# Densities for crystals of space group R-3m

UPET calculations with PET-MAD-S 1.6+D3(BJ) gave the densities of the 12 crystals of space group R-3m tabulated below. Mean atomic mass is derived from composition and is not a calculated result.

| crystal | mean atomic mass (u) | density (g/cm³) |
|---|---|---|
| CoAgO2 | 49.70 | 8.101 |
| Bi2TeI | 168.12 | 7.379 |
| YSc2InN4 | 43.71 | 5.905 |
| NaBiF4 | 51.33 | 5.803 |
| LiBiBr4 | 89.26 | 5.341 |
| NaCoO2 | 28.48 | 5.165 |
| LiCoO2 | 24.47 | 5.161 |
| KCoO2 | 32.51 | 4.955 |
| InP | 72.90 | 4.768 |
| Mg6ZnO7 | 23.09 | 4.159 |
| NaYF4 | 31.31 | 3.822 |
| B6As | 19.97 | 3.639 |

The density ranges from 3.639 g/cm³ for B6As to 8.101 g/cm³ for CoAgO2. A higher density tends to go with a higher mean atomic mass.

The tendency fails for CoAgO2 compared with LiBiBr4: density 8.101 g/cm³ against 5.341 g/cm³, yet mean atomic mass 49.70 u against 89.26 u, so its mean atomic mass is lower despite its higher density. The lower density of LiBiBr4 follows from its volume per atom, 27.749 Å³ against 10.188 Å³ for CoAgO2, which outweighs its heavier atoms. The density does not follow the group in one direction (LiCoO2 5.161 g/cm³, NaCoO2 5.165 g/cm³, KCoO2 4.955 g/cm³).